**Films with (010) faces that contain oxygen: mean nearest-neighbour distance and surface energy**

Here are 13 films with (010) faces that contain oxygen with their mean nearest-neighbour distance and surface energy. The values come from PET-OMAD-S calculations run in UPET 0.3.1.

\begin{tabular}{lrrrr}
\hline
crystal & crystal structure & film & mean nearest-neighbour distance (Å) & surface energy (J/m²) \\
\hline
CdBiBrO2(010) & P2\_1/m & 8.4 Å & 2.24 & 0.45 \\
SrSnO2(010) & P2\_1/m & 8.9 Å & 2.13 & 0.49 \\
Na2PtO2(010) & Immm & 4.6 Å & 2.12 & 0.63 \\
Mg2ZnO3(010) & Immm & 8.5 Å & 2.10 & 0.88 \\
VWO4(010) & Cmmm & 13.5 Å & 1.90 & 0.96 \\
HfWO4(010) & Cmmm & 10.4 Å & 1.98 & 1.12 \\
SiGeO4(010) & P2\_1/c & 8.6 Å & 1.77 & 1.13 \\
Ge2N2O(010) & Cmc2\_1 & 8.8 Å & 1.77 & 1.57 \\
Zr3HfO8(010) & Immm & 3.5 Å & 2.04 & 1.95 \\
SiO2(010) & Pna2\_1 & 10.7 Å & 1.60 & 1.99 \\
SiGeN2O(010) & Cm & 4.5 Å & 1.68 & 2.08 \\
MgZn3O4(010) & Amm2 & 11.7 Å & 1.90 & 2.82 \\
TaNO(010) & P2\_1/c & 10.1 Å & 1.98 & 3.16 \\
\hline
\end{tabular}

The largest mean nearest-neighbour distance belongs to CdBiBrO2(010) (2.24 Å), the smallest to SiO2(010) (1.60 Å). On the whole, mean nearest-neighbour distance goes down as surface energy goes up: where the surface energy is higher, the mean nearest-neighbour distance tends to be smaller. This does not hold for TaNO(010) and SiGeO4(010), though: the surface energy of TaNO(010) is higher (3.16 J/m² compared with 1.13 J/m²), yet its mean nearest-neighbour distance is larger than that of SiGeO4(010) (1.98 Å compared with 1.77 Å).